**Crystals that contain tungsten: minimum optical phonon frequency, maximum zone-centre phonon frequency without LO shift, Poisson's ratio and volume per atom**

The data cover 9 crystals that contain tungsten. Their minimum optical phonon frequency, maximum zone-centre phonon frequency without LO shift, Poisson's ratio and volume per atom were computed in UPET 0.3.1 at the PET-OMat-S level.

| crystal | structure | min. optical phonon at Γ (cm⁻¹) | max. phonon at Γ, no LO shift (cm⁻¹) | Poisson's ratio | volume per atom (Å³) |
|---|---|---|---|---|---|
| VWN2 | Pmm2 | 204 | 632.32 | 0.2607 | 9.5 |
| WMoN2 | P4/mmm | -400 | 392.51 | 0.3928 | 10.3 |
| CrWSi4 | Cmmm | 188 | 461.94 | 0.1894 | 12.9 |
| VWSi4 | Cmmm | 174 | 416.59 | 0.2031 | 13.3 |
| IrRuWMo | Pmmm | 99 | 192.13 | 0.2953 | 15.0 |
| W5Ge3 | P6_3/mcm | 46 | 300.88 | 0.3743 | 15.6 |
| TaNbW2 | P4/mmm | 131 | 231.70 | 0.3792 | 17.1 |
| HfWO5 | Pmc2_1 | 57 | 968.12 | 0.2319 | 17.8 |
| Pt2WSnS8 | C2/m | -57 | 331.53 | 0.2646 | 22.2 |

WMoN2 has the highest Poisson's ratio, with 0.3928. CrWSi4 has the lowest, with 0.1894. The maximum zone-centre phonon frequency without LO shift mostly falls as the Poisson's ratio rises. Crystals with a higher Poisson's ratio usually show a lower maximum zone-centre phonon frequency without LO shift. WMoN2 and IrRuWMo go against this tendency. WMoN2 has the higher Poisson's ratio of the two (0.3928 against 0.2953). Yet its maximum zone-centre phonon frequency without LO shift is higher (392.51 cm⁻¹ against 192.13 cm⁻¹). Negative entries in the phonon table denote imaginary frequencies. An imaginary frequency shows that the structure is not stable in this form.